Calculated volume per atom and density of states near the Fermi level: crystals of three elements

Here you find 12 crystals of three elements. For each of them, the volume per atom and density of states near the Fermi level were calculated with PBE in CP2K, and the table shows the results.

<table>
<tr><th>crystal</th><th>structure</th><th>volume per atom (Å³)</th><th>DOS within 0.2 eV of the Fermi level (states/eV per atom)</th></tr>
<tr><td>AlInCu</td><td>half-Heusler</td><td>18.99</td><td>0.32</td></tr>
<tr><td>AuSbS2</td><td>R-3m</td><td>21.09</td><td>0.28</td></tr>
<tr><td>TiRu6Mo</td><td>P-6m2</td><td>14.27</td><td>1.30</td></tr>
<tr><td>AlFe3B</td><td>Pm-3m</td><td>11.13</td><td>0.72</td></tr>
<tr><td>Ti4AlN5</td><td>C2/m</td><td>9.38</td><td>0.31</td></tr>
<tr><td>Ni2AgSn</td><td>F-43m</td><td>15.39</td><td>0.66</td></tr>
<tr><td>TaNbN2</td><td>Pmma</td><td>10.73</td><td>0.19</td></tr>
<tr><td>Ti3AlB</td><td>Pm-3m</td><td>15.60</td><td>0.62</td></tr>
<tr><td>V2CN</td><td>R-3m</td><td>8.89</td><td>0.56</td></tr>
<tr><td>Li2InPt</td><td>F-43m</td><td>16.31</td><td>0.36</td></tr>
<tr><td>Al2NiCu</td><td>P2/m</td><td>13.12</td><td>0.37</td></tr>
<tr><td>Cd2TeSe</td><td>R-3m</td><td>26.26</td><td>0.31</td></tr>
</table>

The density of states near the Fermi level and the volume per atom vary here without any evident relation to each other. With 26.26 Å³, the volume per atom of Cd2TeSe is the largest in this table. The volume per atom of V2CN, 8.89 Å³, is the smallest. The 3 crystals that contain nitrogen have a mean volume per atom of 9.67 Å³, the others one of 16.91 Å³.